### Computed mean nearest-neighbour distances of selected crystals that contain molybdenum

The table below gives the mean nearest-neighbour distances of 19 crystals that contain molybdenum, calculated with PET-OMat-S+D3(BJ) in UPET. Mean atomic masses are derived from the formulas and are not outputs of the calculations.

| crystal | mean atomic mass (u) | mean nearest-neighbour distance (Å) |
|---|---|---|
| WMoTe4 (P-6m2) | 132 | 2.7186 |
| W3MoTe2Se6 (Pmm2) | 115 | 2.5657 |
| WMoSe4 (P-3m1) | 99 | 2.5305 |
| W3MoTeSe4S3 (Pm) | 99 | 2.4741 |
| W2Mo2Se7S (Pm) | 95 | 2.4974 |
| W3MoTe2SeS5 (Pm) | 95 | 2.4646 |
| WMo2Te2Se2S2 (P3m1) | 95 | 2.5526 |
| WMoSe3S (P3m1) | 91 | 2.4890 |
| WMoSe3S (Cm) | 91 | 2.4866 |
| MoTeS (P-3m1) | 85 | 2.5135 |
| Mo2TeSeS2 (R3m) | 77 | 2.4794 |
| Mo2Se3S (P-6m2) | 77 | 2.4941 |
| W3MoS8 (P-6m2) | 75 | 2.4047 |
| WMoS4 (Pmmn) | 68 | 2.4015 |
| Mo2SeS3 (P2_1/m) | 61 | 2.4178 |
| Mo3SeS5 (Cm) | 59 | 2.4086 |
| HfMoO5 (Pm) | 51 | 1.8897 |
| HfAlGaMoO8 (Cm) | 42 | 1.8553 |
| Na2MoSnO6 (R-3) | 36 | 2.0154 |

The mean nearest-neighbour distance is largest for WMoTe4 and smallest for HfAlGaMoO8, with values of 2.7186 Å and 1.8553 Å. Crystals with a higher mean atomic mass tend to have a larger mean nearest-neighbour distance as well. For W3MoTeSe4S3 and MoTeS, the relation is reversed. The mean atomic mass of W3MoTeSe4S3 is higher (99 u against 85 u), but its mean nearest-neighbour distance is smaller (2.4741 Å against 2.5135 Å).